Here 7 crystals of space group P4/mmm are set side by side by their volume per atom and density of states at the Fermi level. Every value was computed with PBEsol using the unnamed code.

```
crystal	volume per atom (Å³)	DOS at the Fermi level (states/eV per atom)
SrZr3O6	13.70	0.57
La2ScTiO6	12.48	0.44
Ta4CoRu	17.90	1.02
Pb2BiPO6	14.02	0.16
Fe2CoPd	12.11	0.96
VPb2SbO6	12.70	0.25
Pb2BiAsO6	14.27	0.18
```

Knowing the density of states at the Fermi level of a crystal here says little about its volume per atom, as the two do not follow each other in any clear way. Fe2CoPd has the smallest volume per atom in the table (12.11 Å³), and Ta4CoRu the largest (17.90 Å³).